# Gap between filled and empty levels, defect formation energy, outward shift of the neighbours and maximum shift of a host atom in point defects in crystals that contain nitrogen, computed values

For 12 point defects in crystals that contain nitrogen, gap between filled and empty levels, defect formation energy, outward shift of the neighbours and maximum shift of a host atom were computed using r2SCAN+D3(BJ)-ATM in the unnamed code, and the results are collected below.

\begin{tabular}{lrrrrrr}
\hline
crystal & crystal structure & defect & gap between filled and empty levels (eV) & defect formation energy (eV) & mean outward shift of neighbours (Å) & max. shift of a host atom (Å) \\
\hline
Si2GeN4 & Imma & Si vacancy (6-fold site), cell of 27 atoms & 2.2 & 9.170 & 0.36 & 0.589 \\
Al3Ga2InN6 & Pm & Al vacancy (site 2 of 3), cell of 23 atoms & 0.2 & 8.993 & 0.25 & 0.288 \\
MgGa2GeN4 & I-4 & Ge vacancy, cell of 39 atoms & 0.8 & 8.546 & 0.34 & 0.345 \\
ScAlN2 & C2/m & Al vacancy (site 2 of 2), cell of 23 atoms & 0.0 & 8.362 & 0.15 & 0.180 \\
ScGa2N3 & P6\_3mc & Ga vacancy (site 1 of 2), cell of 47 atoms & 0.4 & 7.449 & 0.20 & 0.228 \\
ScAl3N4 & Pm-3m & N vacancy (next to 6 Al), cell of 31 atoms & 0.0 & 6.304 & 0.07 & 0.065 \\
GaAlN2 & P-4m2 & N vacancy (next to 2 Al and 2 Ga), cell of 31 atoms & 0.0 & 5.191 & -0.03 & 0.073 \\
Sc5InN6 & P2/m & In-on-Sc antisite (site 2 of 3), cell of 24 atoms & 1.4 & 4.716 & 0.05 & 0.060 \\
HC2N3 & Cmc2\_1 & H vacancy, cell of 47 atoms & 1.2 & 2.287 & 0.07 & 0.143 \\
MgZnSi2N4 & Pc & Zn-on-Mg antisite, cell of 32 atoms & 4.0 & 1.695 & -0.02 & 0.035 \\
AgCNO & Cmcm & N-on-C antisite, cell of 32 atoms & 0.0 & 1.367 & -0.55 & 0.759 \\
SiGe4SnN8 & I-4 & Si-on-Ge antisite, cell of 28 atoms & 2.3 & -2.442 & -0.09 & 0.108 \\
\hline
\end{tabular}

In general, defect formation energy and outward shift of the neighbours go up together here, with a few departures. Compare the N vacancy in GaAlN2 with the H vacancy in HC2N3. The defect formation energy of the N vacancy in GaAlN2 is 5.191 eV, that of the H vacancy in HC2N3 2.287 eV, and yet the outward shift of the neighbours of the N vacancy in GaAlN2 (-0.03 Å) is smaller than that of the H vacancy in HC2N3 (0.07 Å). Mean defect formation energy: 7.545 eV for the 4 crystals that contain gallium, 3.932 eV for all others. The defect formation energy ranges from -2.442 eV for the Si-on-Ge antisite in SiGe4SnN8 to 9.170 eV for the Si vacancy in Si2GeN4.

Neutral defects only. Atoms are exchanged with the pure elements in computing the energies.